We calculated defect formation energy, maximum gap near the Fermi level and maximum shift of a host atom for 15 point defects in crystals that contain sulfur with rVV10, using the unnamed plane-wave code, and put the results in the table below.

| crystal | crystal structure | defect | defect formation energy (eV) | max. gap near the Fermi level (eV) | max. shift of a host atom (Å) |
|---|---|---|---|---|---|
| Hf2PtS6 | P-3m1 | Hf-on-Pt antisite, cell of 36 atoms | −2.842 | 0.706 | 0.16 |
| AlGa7Se5S3 | P3m1 | S-on-Se antisite (site 5 of 5), cell of 48 atoms | −0.408 | 0.715 | 0.06 |
| Al3Ga5Se4S4 | P3m1 | Al-on-Ga antisite (site 2 of 5), cell of 48 atoms | −0.396 | 0.754 | 0.08 |
| Ge3SnSe2S2 | Pm | S interstitial, cell of 33 atoms | 0.803 | 0.896 | 0.74 |
| Cu2SO4 | Fddd | S-on-Cu antisite, cell of 28 atoms | 0.954 | 1.065 | 1.04 |
| GeSb2Te2S2 | R3m | Sb vacancy (next to 6 Te), cell of 27 atoms | 1.205 | 0.485 | 0.38 |
| W4MoS10 | Cm | H interstitial, cell of 31 atoms | 1.792 | 0.763 | 0.08 |
| Ge4TeSeS2 | Pm | Ge-on-Se antisite, cell of 32 atoms | 2.077 | 0.322 | 0.15 |
| W4Se7S | Pm | Se vacancy (site 5 of 7), cell of 23 atoms | 2.983 | 0.479 | 0.09 |
| MoTeS | Cm | S vacancy (site 2 of 3), cell of 26 atoms | 2.987 | 0.356 | 0.07 |
| WMo3S8 | Imm2 | S vacancy (site 3 of 4), cell of 23 atoms | 3.144 | 0.266 | 0.04 |
| MoSeS | Pnma | S vacancy, cell of 23 atoms | 3.262 | 0.235 | 0.05 |
| Hf5Se9S | P3m1 | Se vacancy (site 3 of 9), cell of 44 atoms | 3.522 | 0.224 | 0.35 |
| Mo2SBr2 | Cmcm | Mo interstitial, cell of 31 atoms | 3.627 | 0.429 | 0.34 |
| Mo2SeS3 | Pm | Mo vacancy (next to 4 S and 2 Se), cell of 35 atoms | 5.933 | 0.470 | 0.12 |

The range of maximum gap near the Fermi level runs from 0.224 eV for the Se vacancy in Hf5Se9S up to 1.065 eV for the S-on-Cu antisite in Cu2SO4. Crystals with a higher defect formation energy mostly have a smaller maximum gap near the Fermi level. One exception is the S-on-Cu antisite in Cu2SO4 against the Hf-on-Pt antisite in Hf2PtS6: the S-on-Cu antisite in Cu2SO4 has the higher defect formation energy (0.954 eV versus −2.842 eV), but its maximum gap near the Fermi level is larger, 1.065 eV versus 0.706 eV.